# Calculated volume per atom and density for a set of crystals with the fluorite structure that contain iodine

The table lists the volume per atom and density of 6 crystals with the fluorite structure that contain iodine, calculated at the PBE level with VASP 6.6.1. Values of the mean atomic mass follow from the formula of each crystal and are not calculation results.

| crystal | volume per atom (Å³) | density (g/cm³) | mean atomic mass (u) |
|---|---|---|---|
| CuI2 | 30.6 | 5.733 | 105.8 |
| TlI2 | 45.4 | 5.591 | 152.7 |
| CdI2 | 37.3 | 5.430 | 122.1 |
| MgI2 | 35.5 | 4.337 | 92.7 |
| NaI2 | 38.9 | 3.939 | 92.3 |
| KI2 | 47.8 | 3.395 | 97.6 |

In general, the density is higher where the mean atomic mass is higher, although the relation is not strict. A counterexample is given by TlI2 and CuI2. With a mean atomic mass of 152.7 u, TlI2 exceeds CuI2 (105.8 u) in this respect, but its density, 5.591 g/cm³, is lower than the 5.733 g/cm³ found for CuI2.